For 10 crystals of space group Pm-3m that contain oxygen I ran PET-OMat-S calculations in UPET 0.3.1. The table gives the resulting elastic constant C44 and Debye temperature.

```
crystal  C44 (GPa)  elastic Debye temperature (K)
TiO             99                         759.38
NbO             99                         597.94
SrCo3O4         60                         488.75
SrEu3O4         60                         375.75
SrCd3O4         49                         363.28
Ca3TaO4         48                         467.09
Ba3SrO4         36                         314.59
CdSn3O4         28                         282.28
CdCu3O4         27                         277.67
SbO             22                         302.80
```

The 3 crystals that contain cadmium have a mean elastic constant C44 of 35 GPa. The others average 61 GPa. A higher elastic constant C44 tends to go with a higher Debye temperature, though not in every case. One exception: SrEu3O4 has a higher elastic constant C44 than Ca3TaO4, 60 GPa against 48 GPa, but its Debye temperature is lower, 375.75 K against 467.09 K.